Here we look at 15 single layers. For each one the table gives band gap and mean nearest-neighbour distance, calculated with PBEsol using CP2K.

```
crystal     band gap (eV)  mean nearest-neighbour distance (Å)
TiS2                0.000                                2.409
Nb2PdTe6            0.000                                2.729
Mn2AsPS6            0.158                                2.192
ReMoSeS3            0.000                                2.406
CrMoO6              1.140                                1.705
TaNbPdS6            0.000                                2.400
ZnSnI4Br2           1.031                                2.733
TiMoTe2Se2          0.000                                2.599
Al6Te3Se2S          1.337                                2.523
Ti2WTe3Se3          0.000                                2.606
SiSnSe2S2           0.000                                2.444
YNbBr2N2            0.877                                2.309
SnPbO2              2.662                                2.298
Si5P                0.000                                2.381
HgI2                1.840                                2.834
```

We find no clear trend connecting mean nearest-neighbour distance and band gap for these crystals. HgI2 has the largest mean nearest-neighbour distance in the table, 2.834 Å. At the other end, CrMoO6 has the smallest mean nearest-neighbour distance, 1.705 Å.